# Table of computed gap between filled and empty levels and maximum atomic spin moment for point defects in crystals that contain nitrogen

The table lists the gap between filled and empty levels and maximum atomic spin moment of 10 point defects in crystals that contain nitrogen. We calculate all values with PBE+D3(BJ) in CP2K 2026.2. All calculations use structures that we first relax with PBE.

<table>
<tr><th>crystal</th><th>crystal structure</th><th>defect</th><th>gap between filled and empty levels (eV)</th><th>max. spin moment of an atom (μB)</th></tr>
<tr><td>NaH2N</td><td>Fddd</td><td>C-doped, cell of 32 atoms</td><td>1.427</td><td>0.902</td></tr>
<tr><td>Ge3N4</td><td>P6_3/m</td><td>C-doped, cell of 28 atoms</td><td>0.805</td><td>0.878</td></tr>
<tr><td>Si3N4</td><td>P31c</td><td>C-doped, cell of 28 atoms</td><td>1.313</td><td>0.823</td></tr>
<tr><td>Al3NO3</td><td>R-3m</td><td>C-doped, cell of 28 atoms</td><td>0.000</td><td>0.734</td></tr>
<tr><td>AlB2N3</td><td>Cmc2_1</td><td>N interstitial, cell of 49 atoms</td><td>0.976</td><td>0.699</td></tr>
<tr><td>Na3BN2</td><td>P2_1/c</td><td>Si-doped, cell of 24 atoms</td><td>0.000</td><td>0.552</td></tr>
<tr><td>Si5GeN8</td><td>Pm</td><td>N vacancy (site 1 of 8), cell of 27 atoms</td><td>0.119</td><td>0.535</td></tr>
<tr><td>SiGe5N8</td><td>Pm</td><td>N vacancy (site 1 of 8), cell of 27 atoms</td><td>0.035</td><td>0.319</td></tr>
<tr><td>AlN</td><td>–</td><td>N vacancy, sheet, cell of 31 atoms</td><td>0.000</td><td>0.288</td></tr>
<tr><td>Si3Ge3N8</td><td>C2</td><td>B-doped, cell of 28 atoms</td><td>0.000</td><td>0.117</td></tr>
</table>

The largest maximum atomic spin moment belongs to C-doped NaH2N (0.902 μB) and the smallest maximum atomic spin moment to B-doped Si3Ge3N8 (0.117 μB). The maximum atomic spin moment and the gap between filled and empty levels follow a common trend: where the maximum atomic spin moment is larger, the gap between filled and empty levels is usually larger too. Compared with the N vacancy in Si5GeN8, C-doped Al3NO3 has a larger maximum atomic spin moment (0.734 μB against 0.535 μB), yet a smaller gap between filled and empty levels (0.000 eV against 0.119 eV), contrary to the trend.